The elastic constant C12 and density given here for 12 crystals of space group Fm-3m were obtained by calculation, using PET-OMAD-S as implemented in UPET 0.3.1.

| crystal | C12 (GPa) | density (g/cm³) |
|---|---|---|
| Sr6BiPN2 | 9.2 | 5.01 |
| Li3Mg | 17.3 | 0.94 |
| K2InAgBr6 | 18.0 | 4.09 |
| K2NaInF6 | 18.6 | 3.45 |
| Sr2RuH6 | 24.2 | 4.41 |
| Cs2NaInF6 | 24.6 | 4.91 |
| Cs2NaScF6 | 27.1 | 4.37 |
| Li3Sb | 27.4 | 3.47 |
| Sr6SnO8 | 50.3 | 5.02 |
| LiW2O6 | 62.4 | 6.94 |
| Rb2TaNbO6 | 89.5 | 6.88 |
| K2TaPO6 | 111.7 | 6.12 |

Of all crystals in the table, LiW2O6 has the highest density (6.94 g/cm³) and Li3Mg the lowest (0.94 g/cm³). Looking at the elastic constant C12 and the density side by side, the two tend to rise together. Not every pair follows the trend. Li3Sb, whose elastic constant C12 is higher than that of Sr6BiPN2 (27.4 GPa versus 9.2 GPa), has a density of 3.47 g/cm³, which is lower than the 5.01 g/cm³ found for Sr6BiPN2. The 4 crystals that contain oxygen have a mean density of 6.24 g/cm³, and the others one of 3.83 g/cm³.